# Worked example with crystals that contain gallium and their linear thermal expansion coefficient at 300 K and estimated Vickers hardness

We calculated the linear thermal expansion coefficient at 300 K and estimated Vickers hardness for 15 crystals that contain gallium and collected the results in the table below. The method was PBEsol, and the program was VASP 6.6.1.

```
crystal    structure  linear thermal expansion at 300 K (×10⁻⁶/K)  estimated Vickers hardness (GPa)
Ga3InN4           Cm                                          3.9                                13
GaAl3N4           Cm                                          3.1                                18
GaAl3As4       P-4m2                                          4.5                                 6
GaIn3N4           Cm                                          3.9                                 9
GaInN2            Cm                                          3.9                                11
Ga2InP3        I-4m2                                          4.9                                 7
GaInAsP          R3m                                          5.7                                 6
GaAl3As4       I-42m                                          4.0                                 6
Al2GaInP4      P-42m                                          3.4                                 6
GaIn3As4       P-4m2                                          5.6                                 4
Ga3InAs4       P-43m                                          6.1                                 5
Ga3Sb2As       I-4m2                                          6.6                                 5
AlGa3Sb4       P-43m                                          5.8                                 5
AlGaIn2N4      P-42m                                          3.7                                11
GaAlAs2        I-42d                                          4.5                                 6
```

Of all the crystals, Ga3Sb2As had the largest linear thermal expansion coefficient at 300 K (6.6 ×10⁻⁶/K), while GaAl3N4 had the smallest (3.1 ×10⁻⁶/K). The estimated Vickers hardness and the linear thermal expansion coefficient at 300 K tended to move in opposite directions. Crystals whose estimated Vickers hardness was higher mostly had a linear thermal expansion coefficient at 300 K that was smaller. The trend breaks for Ga3InN4 and Al2GaInP4. Although the estimated Vickers hardness of Ga3InN4 is higher (13 GPa, compared with 6 GPa for Al2GaInP4), the linear thermal expansion coefficient at 300 K of Ga3InN4 is larger (3.9 ×10⁻⁶/K, compared with 3.4 ×10⁻⁶/K). Averaged over the 5 crystals that contain nitrogen, the linear thermal expansion coefficient at 300 K was 3.7 ×10⁻⁶/K. Averaged over the others, it was 5.1 ×10⁻⁶/K.